For this exercise we took 8 crystals of space group R-3 that contain oxygen and calculated their density, formation energy and volume per atom with MACE-MPA-0, using MACE. The results are in the table. The column with the mean atomic mass was taken from the formulas, not from the calculations.

```
crystal    density (g/cm³)  mean atomic mass (u)  formation energy (eV/atom)  volume per atom (Å³)
Al2O3                  3.7                    20                     -3.1068                 9.191
TiHgB2O6               5.6                    37                     -2.3063                10.887
CaLa2SnO6              5.9                    53                     -2.9893                14.934
La2TeO6                6.2                    56                     -2.6209                15.035
Sr2LaIrO6              6.6                    60                     -2.4428                15.174
GaIn3O6                6.8                    51                     -1.7629                12.386
Cd2SiGeO6              6.9                    42                     -1.7278                10.127
SnPb3O6                9.2                    84                     -1.3033                15.070
```

Next we compared the volume per atom with the mean atomic mass. Crystals with a larger volume per atom mostly had a higher mean atomic mass as well, though not in every case. The trend did not hold for every pair. TiHgB2O6 had the larger volume per atom (10.887 Å³ against 10.127 Å³), yet its mean atomic mass (37 u) was lower than that of Cd2SiGeO6 (42 u). It was also useful to average by group. For the 3 crystals that contain lanthanum, the mean volume per atom came to 15.048 Å³, compared with 11.532 Å³ for the remaining crystals. The volume per atom alone did not fix the mean atomic mass. For example, La2TeO6 (15.035 Å³) and SnPb3O6 (15.070 Å³) were very close in volume per atom, but their mean atomic mass values, 56 u and 84 u, were clearly apart. The volume per atom was largest for Sr2LaIrO6 at 15.174 Å³ and smallest for Al2O3 at 9.191 Å³.